# Maximum shift of a host atom, defect formation energy and outward shift of the neighbours of point defects in crystals that contain silicon

This table lists 16 point defects in crystals that contain silicon. For each one it gives the maximum shift of a host atom, defect formation energy and outward shift of the neighbours. All values were calculated with SevenNet-l3i5 in SevenNet.

```
crystal	crystal structure	defect	max. shift of a host atom (Å)	defect formation energy (eV)	mean outward shift of neighbours (Å)
Li2SiO3	Cmc2_1	O vacancy (4-fold site), cell of 35 atoms	0.3	5.96	-0.228
Si4SnC5	R3m	C-on-Si antisite (site 2 of 4), cell of 30 atoms	0.2	4.70	-0.183
HfPtSi	Pnma	Si-on-Hf antisite, cell of 24 atoms	0.2	2.99	0.007
Co2NiSi6	P-3m1	Si-on-Co antisite, cell of 36 atoms	0.1	2.79	0.122
Si11Sn	R3	Si vacancy (site 2 of 7), cell of 23 atoms	0.5	2.25	-0.240
Si3Ge	C2	Si vacancy (next to 4 Si), cell of 23 atoms	0.4	2.23	-0.267
Si5GeN8	R-3m	Ge-on-Si antisite (4-fold site), cell of 28 atoms	0.1	2.18	0.064
PtSi4	P4/nbm	Si-on-Pt antisite, cell of 40 atoms	0.3	2.13	0.171
ZrTaIr2Si2	Pmn2_1	Ir-on-Zr antisite, cell of 24 atoms	0.1	2.06	-0.050
Si13Sn	R3	Si vacancy (site 1 of 5), cell of 41 atoms	0.8	1.38	-0.314
Co2SiGe	P2_1	Co vacancy (next to 6 Co, 3 Ge and 4 Si), cell of 31 atoms	0.1	1.03	-0.035
PdPt7Si7Ge	Pm	Si vacancy (site 4 of 5), cell of 31 atoms	0.2	1.03	0.007
CoRuSi2	P2_1	Co vacancy, cell of 31 atoms	0.1	0.96	-0.005
BaAlCdSi2	P3m1	Cd vacancy, cell of 29 atoms	1.2	0.06	-1.080
WSiC2	P3m1	Si-on-W antisite (site 1 of 2), cell of 32 atoms	0.2	-0.81	-0.212
SiGe4SnN8	C2/m	Si-on-Ge antisite (4-fold site), cell of 28 atoms	0.1	-1.54	-0.072
```

Now compare the outward shift of the neighbours with the maximum shift of a host atom. A larger outward shift of the neighbours mostly comes with a smaller maximum shift of a host atom. The trend isn't perfect. Compare the Si-on-Pt antisite in PtSi4 with the Si-on-Ge antisite in SiGe4SnN8. Outward shift of the neighbours: 0.171 Å and −0.072 Å. Maximum shift of a host atom: 0.3 Å and 0.1 Å. So the Si-on-Pt antisite in PtSi4 has the larger outward shift of the neighbours, but its maximum shift of a host atom is larger.

The outward shift of the neighbours runs from −1.080 Å for the Cd vacancy in BaAlCdSi2 up to 0.171 Å for the Si-on-Pt antisite in PtSi4. Now group them. Crystals that contain platinum: 3 of them, mean outward shift of the neighbours 0.062 Å. All the others: mean outward shift of the neighbours −0.192 Å.